I ran PET-MAD-S 1.6 calculations in UPET 0.3.1 for 7 crystals of space group Cm that contain chlorine. The table gives their longitudinal speed of sound, formation energy and Poisson's ratio.

<table>
<tr><th>crystal</th><th>longitudinal speed of sound (km/s)</th><th>formation energy (eV/atom)</th><th>Poisson's ratio</th></tr>
<tr><td>BaMgCl2F2</td><td>4.2</td><td>-3.273</td><td>0.349</td></tr>
<tr><td>NaLi2Sc3N3Cl3</td><td>6.5</td><td>-1.845</td><td>0.241</td></tr>
<tr><td>Na2LiSc3N3Cl3</td><td>6.4</td><td>-1.822</td><td>0.217</td></tr>
<tr><td>Sr2Pb2Bi2AsCl3</td><td>2.6</td><td>-1.240</td><td>0.344</td></tr>
<tr><td>Sr2Pb2Bi3Cl3</td><td>2.4</td><td>-1.233</td><td>0.359</td></tr>
<tr><td>Ag10P2S8ICl3</td><td>3.4</td><td>-0.392</td><td>0.402</td></tr>
<tr><td>Cu4I3Cl</td><td>3.5</td><td>-0.346</td><td>0.364</td></tr>
</table>

Crystals with a higher Poisson's ratio mostly have a higher formation energy as well. It is a tendency, not a strict rule. BaMgCl2F2 and Na2LiSc3N3Cl3 go against this. BaMgCl2F2 has the higher Poisson's ratio, 0.349 against 0.217. Yet its formation energy is lower, -3.273 eV/atom against -1.822 eV/atom. Cu4I3Cl comes out with the highest formation energy, -0.346 eV/atom. At the other end is BaMgCl2F2, with -3.273 eV/atom.